Values of densities of states near the Fermi level were calculated for 13 crystals that contain vanadium using LAK in VASP 6.6.1 and are tabulated here. The crystal structures were relaxed with PBE before these calculations. The mean atomic mass is computed from the formula and is not an output of the calculations.

```
crystal	DOS within 0.2 eV of the Fermi level (states/eV per atom)	mean atomic mass (u)
VCrS2O2 (Cmmm)	0.230	33.18
NbVO4 (Cmmm)	0.359	34.64
Sr2NbVO6 (P4/mmm)	0.119	41.51
NbVC2 (R-3m)	0.413	41.97
ZrVN2 (P4/mmm)	0.348	42.55
VWO4 (Cmmm)	0.268	49.80
HfV2SiC2 (P3m1)	0.547	55.41
VMo3P4 (Pmm2)	0.515	57.84
HfNb2VC4 (R3m)	0.385	57.91
VGeSnC (Pmm2)	0.549	63.57
ZrVSnC (Pmm2)	0.599	68.22
HfV2WSi4 (Pm)	0.525	72.07
HfVMn (Imma)	0.507	94.79
```

There is a positive tendency: where the density of states near the Fermi level is higher, the mean atomic mass is usually higher. The tendency does not hold for HfV2SiC2 and HfVMn. Although HfV2SiC2 has a higher density of states near the Fermi level (0.547 states/eV per atom against 0.507 states/eV per atom), its mean atomic mass is lower (55.41 u against 94.79 u). ZrVSnC shows the highest density of states near the Fermi level in the table (0.599 states/eV per atom). The lowest density of states near the Fermi level belongs to Sr2NbVO6 (0.119 states/eV per atom). VMo3P4 and HfVMn have nearly the same density of states near the Fermi level (0.515 states/eV per atom and 0.507 states/eV per atom) but clearly different mean atomic mass (57.84 u and 94.79 u). Averaged over the 4 crystals that contain oxygen, the density of states near the Fermi level is 0.244 states/eV per atom. For the rest of the table the mean is 0.488 states/eV per atom.